Calculated minimum direct gaps of crystals of space group R-3m

We calculated the minimum direct gaps of 13 crystals of space group R-3m with AM05, using Elk, and collected the results in the table. The structures used here come from an earlier relaxation with PBEsol, a different method. The formula alone determines the mean atomic mass, so that column is not a result of the calculations.

```
crystal  mean atomic mass (u)  minimum direct gap (eV)
MgPbN2                     65                    0.562
GaInN2                     53                    0.668
ZrSn3S8                    59                    0.687
InAgO2                     64                    1.068
AgHF2                      37                    1.587
YInN2                      58                    1.949
MgSnN2                     43                    2.153
ScAlN2                     25                    2.487
ScInN2                     47                    2.566
NaIF2                      47                    2.795
ScGaN2                     36                    2.831
NaBrF2                     35                    3.096
NaScO2                     25                    4.707
```

Compare the mean atomic mass and minimum direct gap columns: a higher mean atomic mass tends to go with a smaller minimum direct gap. Not every pair follows this. For ScInN2 and AgHF2 the mean atomic mass is 47 u and 37 u, and the minimum direct gap is 2.566 eV and 1.587 eV, so ScInN2 has the higher mean atomic mass but the larger minimum direct gap. Start with the extremes: the minimum direct gap is largest for NaScO2, at 4.707 eV, and smallest for MgPbN2, at 0.562 eV.